Young's modulus, band gap and density for a set of crystals that contain potassium

The table below gives Young's modulus, band gap and density for 12 crystals that contain potassium, calculated with LDA using SIESTA.

```
crystal,Young's modulus (GPa),band gap (eV),density (g/cm³)
K2InAgCl6 (Fm-3m),22.2,0.62,3.320
KC (Immm),23.4,3.34,1.762
KNaSe (P4/nmm),28.8,2.06,2.663
K2BaS2 (P-3m1),41.8,2.78,3.056
KLiSe (P4/nmm),46.9,2.71,3.069
KMgHBr2 (Pmmm),49.6,3.92,3.399
KAlO2 (Fd-3m),92.7,2.94,2.620
KCoF3 (cubic perovskite),103.0,0.00,4.151
KZnF3 (cubic perovskite),120.7,4.19,4.247
KBa2BrO6 (Fm-3m),127.3,1.39,5.677
KMgF3 (cubic perovskite),138.2,7.37,3.335
KTaO3 (cubic perovskite),346.2,2.00,7.234
```

As a rule, the Young's modulus is higher where the density is higher. This is a tendency, not a strict law. K2InAgCl6 and KAlO2 go against this tendency. K2InAgCl6 has the higher density of the two (3.320 g/cm³ against 2.620 g/cm³), yet its Young's modulus (22.2 GPa) is lower than that of KAlO2 (92.7 GPa). With LDA, the calculated volumes are usually slightly smaller than measured values, and the densities correspondingly slightly too high.